## Comparison of energy above the bulk, mean nearest-neighbour distance and layer spacing across sheets that contain iodine

All 14 sheets that contain iodine in the table were calculated in VASP with r2SCAN+D3(BJ), and the energy above the bulk, mean nearest-neighbour distance and layer spacing given are the resulting values.

| crystal | form | energy above the bulk (J/m²) | mean nearest-neighbour distance (Å) | layer spacing (Å) |
|---|---|---|---|---|
| YCI | 2 layers | 0.27 | 2.250 | 10.4701 |
| NbI2O | 2 layers | 0.26 | 2.333 | 7.4462 |
| Mg3ICl5 | 2 layers | 0.17 | 2.535 | 6.3473 |
| MoPI | 3 layers | 1.04 | 2.556 | 6.3286 |
| CuI | 5 layers | 0.31 | 2.639 | 6.2790 |
| LaIO | 2 layers | 0.27 | 2.754 | 9.1861 |
| HgI2 | 5 layers | 0.21 | 2.827 | 6.3134 |
| MgI2 | 3 layers | 0.19 | 2.919 | 6.9133 |
| In2SbI | 3 layers | 0.23 | 2.921 | 8.9441 |
| CdI2 | 4 layers | 0.19 | 3.001 | 6.9117 |
| SbI3 | 2 layers | 0.19 | 3.012 | 6.9862 |
| YSbI6 | 2 layers | 0.18 | 3.027 | 6.9437 |
| LaI3 | 2 layers | 0.15 | 3.174 | 7.0717 |
| PbI2 | 4 layers | 0.17 | 3.242 | 7.0546 |

There is a general tendency here: where the mean nearest-neighbour distance is larger, the energy above the bulk is usually lower. This does not hold for In2SbI and Mg3ICl5. The mean nearest-neighbour distance of In2SbI is larger (2.921 Å against 2.535 Å), but its energy above the bulk of 0.23 J/m² is higher than the 0.17 J/m² of Mg3ICl5. CuI and NbI2O go against the tendency as well. With 2.639 Å, CuI has the larger mean nearest-neighbour distance (the figure for NbI2O is 2.333 Å), but at 0.31 J/m² its energy above the bulk is higher than that of NbI2O, 0.26 J/m². Mg3ICl5 and MoPI have almost the same mean nearest-neighbour distance (2.535 Å and 2.556 Å), but their energy above the bulk differs clearly: 0.17 J/m² against 1.04 J/m². The energy above the bulk ranges from 0.15 J/m² for LaI3 up to 1.04 J/m² for MoPI.